This table reports calculated density of states near the Fermi level and outward shift of the neighbours for 14 point defects in crystals that contain selenium. All values come from rVV10 calculations performed in the unnamed code.

```
crystal     crystal structure                                                    defect  DOS within 0.4 eV of the Fermi level (states/eV per atom)  mean outward shift of neighbours (Å)
AuSe                     C2/m                Au vacancy (2-fold site), cell of 23 atoms                                                       0.23                                 0.545
VMoSe4                  P-6m2                        V-on-Mo antisite, cell of 24 atoms                                                       0.42                                -0.049
TiPt2SnSe8               P3m1                Se vacancy (site 1 of 8), cell of 35 atoms                                                       0.37                                 0.391
NbW3Se8                 P-6m2          W-on-Se antisite (site 2 of 4), cell of 36 atoms                                                       0.34                                -0.174
NbWTeSe3                 P3m1          W-on-Se antisite (site 1 of 3), cell of 24 atoms                                                       0.64                                -0.165
PdSe2                    Pa-3                       Pd-on-Se antisite, cell of 24 atoms                                                       0.62                                 0.034
MoSnSe2S2                P3m1          S-on-Mo antisite (site 1 of 2), cell of 36 atoms                                                       0.37                                 0.204
TaSn2Se4S2               P3m1                Se vacancy (site 2 of 4), cell of 35 atoms                                                       0.33                                -0.014
Pt5Te2Se8                P3m1                Pt vacancy (site 1 of 5), cell of 44 atoms                                                       0.39                                 0.106
W2Mo2Te7Se                 Pm  W vacancy (next to 1 Se, 5 Te and 2 W), cell of 23 atoms                                                       0.48                                 0.034
TaW3Te4Se4               P3m1                Se vacancy (site 3 of 4), cell of 35 atoms                                                       0.38                                 0.519
SnPbTeSe2                 R3m                              Pb vacancy, cell of 34 atoms                                                       0.51                                 0.715
TaMoSe4                    Cm                Se vacancy (site 1 of 4), cell of 35 atoms                                                       0.48                                 0.210
Zr2TiSe4S2               P3m1                Se vacancy (site 4 of 4), cell of 35 atoms                                                       0.44                                 0.035
```

Within this set, the density of states near the Fermi level offers no reliable guide to the outward shift of the neighbours. The Pb vacancy in SnPbTeSe2 shows the largest outward shift of the neighbours in the set, 0.715 Å, while the smallest outward shift of the neighbours, -0.174 Å, is found for the W-on-Se antisite in NbW3Se8.